# Summary of calculated band gaps in crystals that contain aluminium

Here we summarize PBE0@PBE calculations in GPAW of the band gaps for 9 crystals that contain aluminium. The crystal structures were relaxed beforehand with PBEsol. Only the mean atomic mass is not a calculated result. It is obtained from the chemical formula.

| crystal | structure | mean atomic mass (u) | band gap (eV) |
|---|---|---|---|
| AlGa2N3 | Cc | 34.74 | 4.49 |
| AlAgO2 | P6_3/mmc | 41.71 | 3.60 |
| Al4Bi2O9 | Pbam | 44.66 | 4.72 |
| AlGa5P6 | P3m1 | 46.79 | 2.80 |
| LaAlInN3 | P3m1 | 53.79 | 2.32 |
| Al3InAs4 | Amm2 | 61.93 | 2.58 |
| Al2GaSbAs2 | Imm2 | 65.88 | 2.30 |
| AlGa5As6 | P3m1 | 68.76 | 1.99 |
| AlGa5Sb6 | P3m1 | 92.18 | 1.36 |

The mean atomic mass and the band gap tend to move in opposite directions, so a higher mean atomic mass usually comes with a smaller band gap. Compare Al4Bi2O9 and AlGa2N3. The mean atomic mass is higher for Al4Bi2O9 (44.66 u against 34.74 u), but the band gap of Al4Bi2O9 is larger (4.72 eV against 4.49 eV), contrary to the trend.